For 7 sheets that contain magnesium, the mean nearest-neighbour distance and band gap were calculated with rVV10 in the unnamed plane-wave code. The results follow.

| crystal | form | mean nearest-neighbour distance (Å) | band gap (eV) |
|---|---|---|---|
| MgGeSn2O4 | single layer | 2.0541 | 2.42 |
| MgCl2 | single layer | 2.5224 | 5.86 |
| MgTiSnTe4 | single layer | 2.8745 | 0.00 |
| MgI2 | 2 layers | 2.9528 | 3.43 |
| MgSiTe3 | 3 layers | 2.8239 | 0.00 |
| MgPSe3 | single layer | 2.3430 | 1.91 |
| MgMn2O8 | 2 layers | 1.6526 | 1.63 |

Knowing the band gap of a crystal in this table says little about its mean nearest-neighbour distance.